Calculated maximum zone-centre phonon frequency without LO shift, density and minimum optical phonon frequency for crystals that contain oxygen

This table lists the maximum zone-centre phonon frequency without LO shift, density and minimum optical phonon frequency of 9 crystals that contain oxygen. The values were calculated with MACE-MPA-0+D3(BJ) in MACE. The calculations did not produce the mean atomic mass. It was worked out from the formula.

```
crystal     structure  max. phonon at Γ, no LO shift (cm⁻¹)  density (g/cm³)  min. optical phonon at Γ (cm⁻¹)  mean atomic mass (u)
SiO2         P4_12_12                                1145.2              2.4                               61                    20
AlClO            Pmmn                                 774.5              2.8                              113                    26
Li2TaPO6          R-3                                 878.2              5.9                               85                    32
InCuP2O6           C2                                1006.4              4.2                              -78                    34
MgZn2SnO4       P-42m                                 445.3              5.1                               73                    42
Ba2Sc3GaO8         P3                                 863.2              4.0                              -97                    43
Ag2O            Pn-3m                                 517.8              7.1                               27                    77
ZrHfPb2O6          Pm                                 725.9              8.8                              -58                    78
HfSnPb2O6        Amm2                                 744.2              9.5                              -80                    81
```

Of all crystals in the table, AlClO has the highest minimum optical phonon frequency, at 113 cm⁻¹. Ba2Sc3GaO8 has the lowest minimum optical phonon frequency, at -97 cm⁻¹. Crystals with a higher mean atomic mass tend to have a lower minimum optical phonon frequency. This is a general trend and not a strict rule. Comparing Li2TaPO6 and SiO2 shows an exception. The mean atomic mass is higher for Li2TaPO6 (32 u) than for SiO2 (20 u). The minimum optical phonon frequency, however, is higher for Li2TaPO6 (85 cm⁻¹) than for SiO2 (61 cm⁻¹). Ag2O and InCuP2O6 also do not follow the tendency. Of the two, Ag2O has the higher mean atomic mass, 77 u compared with 34 u. Its minimum optical phonon frequency, however, is higher. It is 27 cm⁻¹ for Ag2O and -78 cm⁻¹ for InCuP2O6. Ag2O has a mean atomic mass of 77 u, and ZrHfPb2O6 has 78 u. These are nearly the same. Their values of minimum optical phonon frequency, 27 cm⁻¹ and -58 cm⁻¹, are clearly different.

A negative entry in this table should be read as an imaginary frequency. If a structure has an imaginary frequency, it is not stable in this form.